For 10 crystals that contain tellurium I give here the bulk modulus, Young's modulus and mean nearest-neighbour distance. The values come from my own calculations with optB88-vdW, run in CP2K.

| crystal | bulk modulus (GPa) | Young's modulus (GPa) | mean nearest-neighbour distance (Å) |
|---|---|---|---|
| LiTaTe2 (P6_3/mmc) | 56 | 87.09 | 2.85 |
| Te2S (Fmmm) | 47 | 47.30 | 2.80 |
| GeSb2Te2S2 (R3m) | 40 | 49.78 | 2.86 |
| Y2Ge2Te5 (P-3m1) | 32 | 48.03 | 3.03 |
| SnPbTeS (P4/mmm) | 43 | 64.96 | 3.14 |
| HgPbTe2 (R-3m) | 40 | 32.56 | 3.18 |
| KLaTe2 (R-3m) | 27 | 41.89 | 3.33 |
| Cd4TeSe3 (P-43m) | 44 | 35.09 | 2.72 |
| PdTe (zinc blende) | 65 | 4.38 | 2.65 |
| MoTeSe (P6_3mc) | 43 | 65.72 | 2.65 |

I see a general tendency for the bulk modulus to be lower in crystals whose mean nearest-neighbour distance is larger. Compare LiTaTe2 and MoTeSe. Although the mean nearest-neighbour distance of LiTaTe2 (2.85 Å) is larger than that of MoTeSe (2.65 Å), the bulk modulus of LiTaTe2 (56 GPa) is higher than that of MoTeSe (43 GPa). A near match in mean nearest-neighbour distance (2.85 Å for LiTaTe2, 2.86 Å for GeSb2Te2S2) does not bring a match in bulk modulus, which is 56 GPa and 40 GPa respectively.